This table gathers 9 films with (100) faces and gives the mean nearest-neighbour distance and surface energy of each, as SevenNet-0 predicts them in SevenNet 0.13.0.

```
crystal,crystal structure,film,mean nearest-neighbour distance (Å),surface energy (J/m²)
TaNbC2(100),C2/m,6.3 Å,2.13,2.792
NiPdB(100),Pmn2_1,4.6 Å,1.93,1.938
Ti3TaAl6Ni2(100),P2/m,13.5 Å,2.55,1.424
ZrNiSi2(100),Pmn2_1,7.7 Å,2.45,1.164
WMoSi4(100),C2/m,15.7 Å,2.58,1.164
LuC2(100),I4/mmm,7.0 Å,1.66,0.917
TaAlO4(100),C2/m,5.8 Å,1.85,0.640
In4CuAg(100),I422,13.5 Å,2.82,0.392
Ag2S(100),Cmcm,9.2 Å,2.44,0.141
```

Between LuC2(100), at 1.66 Å, and In4CuAg(100), at 2.82 Å, lie the mean nearest-neighbour distances of all the other crystals. We find no obvious pattern linking the surface energy to the mean nearest-neighbour distance across the table.